**Summary of density of states near the Fermi level and Fermi velocity for crystals of the Cu3Au type**

Listed below are 10 crystals of the Cu3Au type together with their density of states near the Fermi level and Fermi velocity. These values were obtained from r2SCAN calculations in GPAW 26.7.0. All crystal structures had been relaxed with PBEsol before the present calculations were made. The mean atomic mass is included for reference. It is determined by the formula, not by the calculations.

| crystal | DOS within 0.2 eV of the Fermi level (states/eV per atom) | mean atomic mass (u) | mean Fermi velocity (×10⁵ m/s) |
|---|---|---|---|
| InPt3 | 0.713 | 175 | 4.21 |
| GaPt3 | 0.641 | 164 | 3.66 |
| NbW3 | 1.381 | 161 | 3.53 |
| ScPt3 | 0.653 | 158 | 4.14 |
| AlPt3 | 0.654 | 153 | 4.06 |
| LiAu3 | 0.301 | 149 | 7.84 |
| Fe3Pt | 0.937 | 91 | 3.31 |
| CuMo3 | 0.513 | 88 | 6.94 |
| TiZn3 | 0.731 | 61 | 3.79 |
| Al3Cu | 0.339 | 36 | 13.17 |

At 13.17 ×10⁵ m/s, the Fermi velocity of Al3Cu is the highest in this set. That of Fe3Pt, at 3.31 ×10⁵ m/s, is the lowest. The data indicate that Fermi velocity and density of states near the Fermi level tend to move in opposite directions. A higher Fermi velocity is mostly accompanied by a lower density of states near the Fermi level.

This does not hold for InPt3 and GaPt3. The Fermi velocity is 4.21 ×10⁵ m/s for InPt3 and 3.66 ×10⁵ m/s for GaPt3, whereas the density of states near the Fermi level is 0.713 states/eV per atom for InPt3 and 0.641 states/eV per atom for GaPt3, so that the density of states near the Fermi level of InPt3 is higher. No monotonic trend in Fermi velocity is seen down the group in the series AlPt3 4.06 ×10⁵ m/s, GaPt3 3.66 ×10⁵ m/s, InPt3 4.21 ×10⁵ m/s.